Table of calculated density and mean nearest-neighbour distance: crystals of space group P4mm

This memo collects calculated density and mean nearest-neighbour distance for 6 crystals of space group P4mm. The calculations were run with r2SCAN+D3(BJ)-ATM in the unnamed plane-wave code.

```
crystal	density (g/cm³)	mean nearest-neighbour distance (Å)
ZrNbCN	7.5	2.240
Cd2AgCCl	6.9	2.389
SrTiO3	5.1	2.081
KNbO3	4.6	2.092
CaTiO3	3.9	1.979
MgTiO3	3.3	1.872
```

The mean nearest-neighbour distance and the density mostly move in the same direction. A crystal with a larger mean nearest-neighbour distance usually also has a higher density. One exception: Cd2AgCCl has a larger mean nearest-neighbour distance than ZrNbCN (2.389 Å against 2.240 Å), while the density of Cd2AgCCl is lower (6.9 g/cm³ against 7.5 g/cm³). For MgTiO3 1.872 Å, CaTiO3 1.979 Å, SrTiO3 2.081 Å, where a single element moves down its group, the mean nearest-neighbour distance goes up at each step.